Crystals that contain lead: calculated effective hole mass and density

Listed below are the effective hole mass and density of 9 crystals that contain lead, as calculated using revPBE+D3(BJ) and the CP2K code.

| crystal | structure | hole mass (mₑ) | density (g/cm³) |
|---|---|---|---|
| PbO | Pbcm | 1.9 | 9.67 |
| Si2PbN4 | Cc | 1.3 | 6.46 |
| SnPbAsP | R3m | 0.4 | 5.57 |
| CdPbTeSe | P3m1 | 0.4 | 6.14 |
| SrPbO2 | Pma2 | 0.3 | 7.58 |
| CaPbO2 | Pmma | 0.3 | 7.18 |
| Rb2SnPbCl6 | P4/mmm | 0.1 | 3.33 |
| TlPbBr3 | cubic perovskite | 0.1 | 5.38 |
| Rb2SnPbBr6 | P4/mmm | 0.1 | 4.00 |

In general, a higher density is accompanied by a larger effective hole mass. One departure from the trend involves SrPbO2 and Si2PbN4: SrPbO2 has the higher density of the two (7.58 g/cm³ versus 6.46 g/cm³) but the smaller effective hole mass (0.3 mₑ versus 1.3 mₑ).

Those 3 crystals that contain oxygen show a mean density of 8.14 g/cm³, whereas the others show 5.15 g/cm³. The highest density in the table is that of PbO, at 9.67 g/cm³, whereas Rb2SnPbCl6, at 3.33 g/cm³, has the lowest.